Calculated ionisation energy, electron affinity and minimum direct gap of films with (110) faces

This table gives calculated values of the ionisation energy, electron affinity and minimum direct gap for 8 films with (110) faces, with every calculation done in VASP 6.6.1 at the HSE06+D3(BJ) level. All calculations were done on structures that had previously been relaxed with PBE.

```
crystal    crystal structure    film  ionisation energy (eV)  electron affinity (eV)  minimum direct gap (eV)
KBH4(110)              F-43m   9.5 Å                    7.45                   1.016                      6.4
CuCl(110)        zinc blende   9.6 Å                    6.47                   3.769                      2.7
CsCl(110)          rock salt  17.5 Å                    6.41                   1.083                      5.3
AlAs(110)        zinc blende  10.1 Å                    5.81                   4.351                      1.9
HgSe(110)        zinc blende  19.9 Å                    5.80                   5.281                      0.5
InAs(110)        zinc blende   6.6 Å                    5.30                   4.171                      1.4
SrTe(110)          rock salt   4.8 Å                    5.17                   2.207                      3.0
InSb(110)        zinc blende   9.3 Å                    4.95                   3.661                      1.3
```

Of all the crystals in the table, KBH4(110) has the largest minimum direct gap at 6.4 eV, while HgSe(110) has the smallest minimum direct gap at 0.5 eV. In most cases, the crystals with a larger minimum direct gap are the ones whose electron affinity is smaller, so the two properties tend to change in opposite directions. An example that breaks the trend is AlAs(110), whose minimum direct gap of 1.9 eV is larger than the 1.3 eV of InSb(110), but whose electron affinity of 4.351 eV is larger than the 3.661 eV of InSb(110).